### Table of crystals of space group I4/mcm with their band gap, effective hole mass and volume per atom

Here are 6 crystals of space group I4/mcm with their band gap, effective hole mass and volume per atom. The values come from PBEsol+D3 calculations run in SIESTA. The mean atomic mass column comes straight from the formula, not from the calculations.

| crystal | band gap (eV) | hole mass (mₑ) | volume per atom (Å³) | mean atomic mass (u) |
|---|---|---|---|---|
| K3CdH5 | 3.37 | 1.8 | 17.53 | 26.08 |
| CsPb2I5 | 1.86 | 0.9 | 38.15 | 147.73 |
| RbPb2I5 | 1.79 | 0.8 | 37.36 | 141.80 |
| K3ZnH5 | 3.52 | 1.4 | 16.18 | 20.86 |
| CsPb2Cl5 | 3.66 | 1.7 | 28.98 | 90.57 |
| CsPb2Br5 | 2.89 | 1.2 | 32.33 | 118.35 |

Of all the crystals listed, CsPb2I5 has the largest volume per atom and K3ZnH5 the smallest volume per atom: 38.15 Å³ and 16.18 Å³, respectively. Every crystal holds the same position whether you sort by volume per atom or by mean atomic mass. The series CsPb2Cl5 28.98 Å³, CsPb2Br5 32.33 Å³, CsPb2I5 38.15 Å³ swaps one element for the next one down its group, and each swap raises the volume per atom.

Band gaps from PBEsol+D3 usually fall short of the measured values.